Here we look at 12 crystals that contain silver. Their band gaps were calculated in VASP with mBJ, and the table below shows the results. The crystal structures used here had been relaxed beforehand with r2SCAN. The mean atomic mass is included for comparison. It follows from the formula rather than from any calculation.

| crystal | structure | band gap (eV) | mean atomic mass (u) |
|---|---|---|---|
| LuAgSe2 | P2_12_12_1 | 2.022 | 110 |
| Ag2GePbSe4 | Ama2 | 1.393 | 101 |
| InAgSe2 | I-42d | 1.014 | 95 |
| Ag2BiO3 | Pnn2 | 1.226 | 79 |
| CaAgAs | P6_3/mmc | 0.362 | 74 |
| AlAgTeS | I2_12_12_1 | 1.889 | 74 |
| Ag5Cl4F | I4/mmm | 2.223 | 70 |
| CsRbAgBiF6 | F-43m | 4.050 | 65 |
| YAgO2 | P6_3/mmc | 3.149 | 57 |
| Zn2Ag4Si2S5O3 | P1 | 2.222 | 52 |
| ZnAg2SiO4 | Pc | 2.214 | 47 |
| Ag2SO4 | Fddd | 3.371 | 45 |

There is a general tendency in the table for the mean atomic mass to decrease as the band gap increases. Contrary to this tendency, LuAgSe2 has a larger band gap than CaAgAs (2.022 eV against 0.362 eV), while its mean atomic mass is higher (110 u against 74 u). The band gap is largest for CsRbAgBiF6, at 4.050 eV, and smallest for CaAgAs, at 0.362 eV.

Calculations of this kind do not show whether all of these crystals can actually be made, and some of them exist only on paper.